Using the unnamed code with r2SCAN, the volume per atom, density of states near the Fermi level, elastic constant C44 and Young's modulus were calculated for 13 crystals of space group Pm-3m, and the results are gathered in the table.

```
crystal  volume per atom (Å³)  DOS within 0.2 eV of the Fermi level (states/eV per atom)  C44 (GPa)  Young's modulus (GPa)
ZrV3N4                   9.65                                                      0.823        141                    436
VO                       9.83                                                      0.555        128                    420
NbSi3N4                 10.02                                                      0.414         59                    198
WO                      11.62                                                      0.782         86                    318
Zr3InN4                 12.36                                                      0.284         97                    304
TaO                     12.42                                                      0.262        146                    443
Zr3TaC4                 12.49                                                      0.192        187                    469
Sc3AgN                  17.27                                                      1.348         56                     70
Ti3AlGe                 20.13                                                      0.874         16                    112
Ca3GeN                  22.00                                                      0.712         46                     99
Y3CdN                   22.44                                                      0.654         66                    156
Ca3GeP                  30.93                                                      0.875         17                     60
Ca3GeAs                 32.74                                                      0.889         14                     53
```

Looking down the table, the crystals with a higher Young's modulus mostly show a higher elastic constant C44 as well. Still, there are departures from the trend, such as Ti3AlGe and Sc3AgN. Here Ti3AlGe has the higher Young's modulus, at 112 GPa against 70 GPa, while its elastic constant C44 is lower, at 16 GPa against 56 GPa.